# Overview of densities of states near the Fermi level in crystals that contain nitrogen

The values of densities of states near the Fermi level shown here for 6 crystals that contain nitrogen come from HSE06 calculations carried out in VASP. The crystal structures were relaxed beforehand with PBEsol. The mean atomic mass is not a calculated result. It follows directly from the chemical formula.

| crystal | structure | mean atomic mass (u) | DOS within 0.2 eV of the Fermi level (states/eV per atom) |
|---|---|---|---|
| V3N | P-6m2 | 41.7 | 0.8 |
| Cd3N | P-6m2 | 87.8 | 0.4 |
| Mn3N | P-6m2 | 44.7 | 0.4 |
| Fe3N | P-6m2 | 45.4 | 0.3 |
| Cd3BN3 | P4/mmm | 55.7 | 0.1 |
| Zn3BN3 | P4/mmm | 35.6 | 0.0 |

The density of states near the Fermi level is highest for V3N and lowest for Zn3BN3, at 0.8 states/eV per atom and 0.0 states/eV per atom respectively. Knowing the density of states near the Fermi level of a crystal in this table tells one little about its mean atomic mass.